Crystals that contain tellurium: effective hole mass and effective electron mass

Below are effective hole mass and effective electron mass of 8 crystals that contain tellurium. None of the values is measured. They were computed in GPAW with TASK. Structure relaxation used a different method: HSE06.

```
crystal      structure  hole mass (mₑ)  electron mass (mₑ)
GaCuTe2          I-42d            0.23               0.108
CdCuAgSiTe4        I-4            0.29               0.133
GeTe               R3m            1.50               0.137
ZnTe          wurtzite            0.33               0.148
GePbTe2             Pm            0.47               0.202
AlCuTe2           Ama2            0.36               0.242
GePb3Te4           R3m            0.38               0.262
SrMnTeO6          P312            2.87               2.217
```

The effective electron mass and the effective hole mass tend to rise together. Crystals with a larger effective electron mass mostly have a larger effective hole mass. AlCuTe2 and GeTe form an exception. AlCuTe2 has a larger effective electron mass (0.242 mₑ against 0.137 mₑ). Its effective hole mass is smaller all the same (0.36 mₑ against 1.50 mₑ). No crystal here exceeds SrMnTeO6 in effective hole mass, at 2.87 mₑ. None falls below GaCuTe2, at 0.23 mₑ.